Calculated outward shift of the neighbours and defect formation energy for point defects in crystals that contain silicon

We take 19 point defects in crystals that contain silicon and compare their outward shift of the neighbours and defect formation energy, calculated with PET-OMat-S using UPET.

| crystal | crystal structure | defect | mean outward shift of neighbours (Å) | defect formation energy (eV) |
|---|---|---|---|---|
| HfSiC2 | R3m | Si vacancy, cell of 27 atoms | 0.46 | 5.759 |
| Co3NiSi8 | Pm-3m | Si-on-Co antisite, cell of 24 atoms | 0.15 | 3.206 |
| Si2GeSn | R3m | Sn-on-Ge antisite, cell of 52 atoms | 0.14 | 0.119 |
| YAlSi | Cmcm | Y-on-Al antisite, cell of 36 atoms | 0.08 | 0.694 |
| SiGe2Sn | R3m | Ge-on-Si antisite (site 2 of 2), cell of 32 atoms | 0.05 | −0.167 |
| SiGe2 | C2/m | Ge-on-Si antisite (next to 2 Ge and 2 Si), cell of 36 atoms | 0.04 | −0.039 |
| SiGe | P3m1 | Ge-on-Si antisite (site 2 of 4), cell of 32 atoms | 0.04 | 0.049 |
| Hf4Ti3IrSi8 | Pm | Si vacancy (site 6 of 8), cell of 31 atoms | 0.02 | 1.479 |
| PdSi | Pnma | Si vacancy, cell of 31 atoms | 0.02 | 0.731 |
| CoNiSi4 | R-3m | Co-on-Si antisite (next to 3 Co, 1 Ni and 6 Si), cell of 36 atoms | −0.01 | 0.913 |
| Ti3TaSi4 | Pmmm | Ti-on-Si antisite (site 1 of 2), cell of 32 atoms | −0.02 | 0.256 |
| Co2NiSi6 | P-3m1 | Co-on-Ni antisite, cell of 36 atoms | −0.03 | −0.186 |
| Ti3MoSi8 | Imm2 | Si vacancy (next to 2 Mo, 4 Si and 2 Ti), cell of 35 atoms | −0.03 | 0.663 |
| Hf3Ti4TaSi8 | Pm | Ti vacancy (site 3 of 4), cell of 31 atoms | −0.03 | 3.195 |
| Pd2Si | Pnma | Pd vacancy (4-fold site), cell of 23 atoms | −0.08 | 1.719 |
| SiGe3 | P-6m2 | Ge vacancy (site 2 of 3), cell of 31 atoms | −0.18 | 2.331 |
| Si2Ge | I-4m2 | Si vacancy (next to 4 Ge), cell of 29 atoms | −0.25 | 2.718 |
| Si7Ge | P-43m | Si vacancy (next to 1 Ge and 3 Si), cell of 31 atoms | −0.27 | 3.442 |
| Si14GeSn | P-42m | Si vacancy (site 3 of 5), cell of 31 atoms | −0.36 | 2.919 |

The outward shift of the neighbours spans from the Si vacancy in Si14GeSn, at −0.36 Å, to the Si vacancy in HfSiC2, at 0.46 Å. Sorting by defect formation energy does not put the outward shift of the neighbours in any recognisable order. Averaged over the 3 crystals that contain hafnium, the outward shift of the neighbours is 0.15 Å, against −0.04 Å for the rest.